For 6 crystals that contain nitrogen, we calculated band gaps with MS2, using GPAW. The results are given in the following table. The geometries were taken from an earlier relaxation with PBE+D3(BJ). The mean atomic mass requires no calculation of the crystal. It is obtained from the formula alone.

```
crystal    structure  mean atomic mass (u)  band gap (eV)
InBSbN         P-6m2                 65.35           0.00
GaBSbN         P-6m2                 54.08           0.00
Ga4PN3          Imm2                 43.99           0.38
AlBSbN         P-6m2                 43.39           0.00
Al2GaB3N6       Amm2                 20.01           2.40
B4PN3           Imm2                 14.53           1.03
```

When the crystals are compared pairwise, the one with the higher mean atomic mass mostly has the smaller band gap. An exception is found in Ga4PN3 and AlBSbN. The mean atomic mass is 43.99 u for Ga4PN3 and 43.39 u for AlBSbN, so Ga4PN3 has the higher mean atomic mass, while its band gap, 0.38 eV, is larger than that of AlBSbN, 0.00 eV. The mean band gap is 1.27 eV for the crystals outside the group of 3 that contain antimony, and 0.00 eV within that group.